For 12 crystals of space group P6_3/mmc, the formation energy, density and volume per atom given here were calculated with r2SCAN, using VASP. The mean atomic mass is included for reference. It is derived from the composition, not calculated.

```
crystal     formation energy (eV/atom)  density (g/cm³)  mean atomic mass (u)  volume per atom (Å³)
Ta4AlC3                        -0.6844             12.8                    98                 12.80
Ga2Mo                           0.2643              7.9                    78                 16.58
Ba3Nb2PbO9                     -2.9230              6.3                    63                 16.81
TiNi3                          -0.4711              8.2                    56                 11.40
SiO2                           -3.0384              2.0                    20                 16.90
ScOs2                          -0.4505             14.2                   142                 16.55
NbS                            -0.6078              5.5                    62                 18.80
Ni3Sn                          -0.1406              9.7                    74                 12.56
Nb2MnCo3                       -0.0753              8.7                    70                 13.26
NaSiPb                          0.1454              6.1                    86                 23.33
Sc2In                          -0.4793              4.9                    68                 23.11
LiCd3                          -0.1981              7.3                    86                 19.61
```

Among the crystals listed, NaSiPb has the largest volume per atom, at 23.33 Å³, and TiNi3 the smallest, at 11.40 Å³. For most pairs of crystals in the table, the one with the higher density has the smaller volume per atom. An exception is ScOs2 compared with TiNi3: its density is higher, 14.2 g/cm³ against 8.2 g/cm³, yet its volume per atom, 16.55 Å³, is larger than the 11.40 Å³ of TiNi3. The higher density of ScOs2 compared with TiNi3 comes from its mean atomic mass, 142 u as opposed to 56 u, which more than offsets its larger volume per atom.